Calculated surface energy and maximum atomic spin moment for films with (11-20) faces

Below are 6 films with (11-20) faces. For each one, the table gives surface energy and maximum atomic spin moment. The values come from PBEsol calculations in VASP.

```json
[
  {"crystal": "KTiSe2(11-20)", "crystal structure": "R3m", "film": "5.6 Å", "surface energy (J/m²)": 0.4, "max. spin moment of an atom (μB)": 0.212},
  {"crystal": "MgNiO2(11-20)", "crystal structure": "R-3m", "film": "7.4 Å", "surface energy (J/m²)": 2.0, "max. spin moment of an atom (μB)": 1.489},
  {"crystal": "NiP2O6(11-20)", "crystal structure": "P-31m", "film": "6.7 Å", "surface energy (J/m²)": 1.4, "max. spin moment of an atom (μB)": 1.595},
  {"crystal": "Pr2SeO2(11-20)", "crystal structure": "P-3m1", "film": "3.9 Å", "surface energy (J/m²)": 0.9, "max. spin moment of an atom (μB)": 1.891},
  {"crystal": "FeMo2(11-20)", "crystal structure": "CdI2 type", "film": "4.3 Å", "surface energy (J/m²)": 2.8, "max. spin moment of an atom (μB)": 2.214},
  {"crystal": "MnHgSeS(11-20)", "crystal structure": "P3m1", "film": "6.2 Å", "surface energy (J/m²)": 0.3, "max. spin moment of an atom (μB)": 4.243}
]
```

There is no clear link between maximum atomic spin moment and surface energy in these data.